Below are the density of states near the Fermi level and work function of 12 films with (110) faces. All values come from PBEsol calculations run in Quantum ESPRESSO. Structures used here come from an earlier relaxation with PBE.

```
crystal           crystal structure                     film  DOS within 0.2 eV of the Fermi level (states/eV per atom)  work function (eV)
K(110)                          bcc                    7.5 Å                                                      0.892                 2.4
HfTiN2(110)                  P4/mmm                   11.1 Å                                                      0.404                 2.6
ZrN(110)                  rock salt                   13.0 Å                                                      0.446                 3.0
TiN(110)                  rock salt                    7.5 Å                                                      0.502                 3.1
NaBi(110)                    P4/mmm                   12.2 Å                                                      0.604                 3.6
In(110)                         bcc                   21.5 Å                                                      0.453                 3.9
Nb(110)                         bcc                   18.7 Å                                                      1.421                 4.6
TlAs(110)               zinc blende                   13.5 Å                                                      0.048                 4.6
MnNi(110)                    P4/mmm                   12.5 Å                                                      0.576                 4.7
V(110)                          bcc                   10.6 Å                                                      1.677                 4.9
ZnAu(110)                 CsCl type                   13.5 Å                                                      0.313                 5.0
Pt2W5Si5Ge3(110)                  –  12 Å, Pt at the surface                                                      0.539                 5.1
```

- The work function and the density of states near the Fermi level show no clear relation in this table.
- At 5.1 eV, the work function of Pt2W5Si5Ge3(110) is the largest in the table. The smallest is that of K(110), at 2.4 eV.
- The 3 crystals that contain nitrogen have a mean work function of 2.9 eV, the others one of 4.3 eV.